For 11 sheets that contain sulfur, the following table gives the density of states near the Fermi level and energy above the bulk as calculated with PBE+D3(BJ) in VASP.

```
crystal	form	DOS within 0.2 eV of the Fermi level (states/eV per atom)	energy above the bulk (J/m²)
Nb2PdSe3S3	2 layers	0.177	0.55
TaWS4	3 layers	0.412	0.62
ReW2S6	2 layers	0.484	0.62
NbMo2S6	2 layers	0.433	0.64
TaW3S8	2 layers	0.311	0.62
Nb2TeS3	2 layers	0.762	0.57
Ti4TeSe3S4	3 layers	0.274	0.56
ReMoS4	4 layers	0.473	0.60
W2Mo2Te7S	2 layers	0.312	0.60
V2AsPS6	2 layers	0.519	0.41
Al2CuS4	2 layers	0.303	0.81
```

Of all the crystals in the table, Nb2TeS3 has the highest density of states near the Fermi level at 0.762 states/eV per atom, while Nb2PdSe3S3 has the lowest density of states near the Fermi level at 0.177 states/eV per atom. Knowing the density of states near the Fermi level of a crystal here tells you little about its energy above the bulk.